## The elastic constant C13, volume per atom and elastic constant C11 of crystals that contain gold

What follows is a table of 11 crystals that contain gold, each given with its elastic constant C13, volume per atom and elastic constant C11. None of these figures was measured: they come from calculations with MACE-MPA-0, carried out in MACE 0.3.16.

```json
[
  {"crystal": "Fe6AuPt", "structure": "P4/mmm", "C13 (GPa)": 144.1, "volume per atom (Å³)": 13.305, "C11 (GPa)": 194.5},
  {"crystal": "ScCrAu2O4", "structure": "P-3m1", "C13 (GPa)": 90.2, "volume per atom (Å³)": 13.398, "C11 (GPa)": 181.5},
  {"crystal": "Zr2AuBiO6", "structure": "P4/mmm", "C13 (GPa)": 131.0, "volume per atom (Å³)": 14.270, "C11 (GPa)": 263.0},
  {"crystal": "In2NiCu2Au", "structure": "P3m1", "C13 (GPa)": 72.6, "volume per atom (Å³)": 15.841, "C11 (GPa)": 165.7},
  {"crystal": "Zn4CdAu2Ir", "structure": "R-3m", "C13 (GPa)": 63.3, "volume per atom (Å³)": 15.969, "C11 (GPa)": 159.1},
  {"crystal": "InCu2AgAu2", "structure": "I4mm", "C13 (GPa)": 71.9, "volume per atom (Å³)": 17.954, "C11 (GPa)": 106.3},
  {"crystal": "AlGaAu", "structure": "P4mm", "C13 (GPa)": 70.8, "volume per atom (Å³)": 18.709, "C11 (GPa)": 66.8},
  {"crystal": "AuPd2SnSb", "structure": "P3m1", "C13 (GPa)": 77.8, "volume per atom (Å³)": 20.293, "C11 (GPa)": 121.6},
  {"crystal": "AuSn3", "structure": "I4/mmm", "C13 (GPa)": 59.2, "volume per atom (Å³)": 25.002, "C11 (GPa)": 45.0},
  {"crystal": "BaAuBi", "structure": "P6_3/mmc", "C13 (GPa)": 21.6, "volume per atom (Å³)": 33.362, "C11 (GPa)": 71.5},
  {"crystal": "Cs2AlAuI6", "structure": "P4/mmm", "C13 (GPa)": 10.2, "volume per atom (Å³)": 41.578, "C11 (GPa)": 38.3}
]
```

The spread in volume per atom is bounded by Fe6AuPt, at 13.305 Å³, and Cs2AlAuI6, at 41.578 Å³. A higher elastic constant C11 usually goes along with a smaller volume per atom, although the pattern is not strict. The trend fails for Zr2AuBiO6 against Fe6AuPt: Zr2AuBiO6 leads in elastic constant C11 (263.0 GPa against 194.5 GPa), but its volume per atom is larger (14.270 Å³ against 13.305 Å³).